The mean nearest-neighbour distance, band gap, ionisation energy and surface energy given here for 8 films with (100) faces were obtained by calculation, using PBE+D3(BJ) as implemented in CP2K.

```
crystal	crystal structure	film	mean nearest-neighbour distance (Å)	band gap (eV)	ionisation energy (eV)	surface energy (J/m²)
GeO2(100)	rutile	8.8 Å	1.88	1.8	8.520	1.17
SnO2(100)	rutile	9.7 Å	2.07	1.2	8.079	1.41
GeSnO4(100)	P-42_1m	9.2 Å	1.92	1.3	7.953	1.22
AlInO3(100)	C2/m	12.8 Å	1.85	2.4	6.785	0.68
Zn3SO2(100)	Imm2	6.9 Å	1.99	1.9	6.040	0.81
In5SbAs2P2(100)	Imm2	4.4 Å	2.59	1.5	5.069	0.56
CsGaS2(100)	C2/c	10.7 Å	2.58	2.4	4.895	0.32
LaBiSe2O(100)	P4/nmm	8.2 Å	2.54	0.7	4.892	0.68
```

GeO2(100) has the highest ionisation energy in this set, 8.520 eV, while LaBiSe2O(100) has the lowest, 4.892 eV. Looking at the surface energy and the ionisation energy side by side, the two tend to rise together. Compare LaBiSe2O(100) with In5SbAs2P2(100). Although LaBiSe2O(100) has the higher surface energy (0.68 J/m², against 0.56 J/m² for In5SbAs2P2(100)), its ionisation energy of 4.892 eV is lower than the 5.069 eV of In5SbAs2P2(100).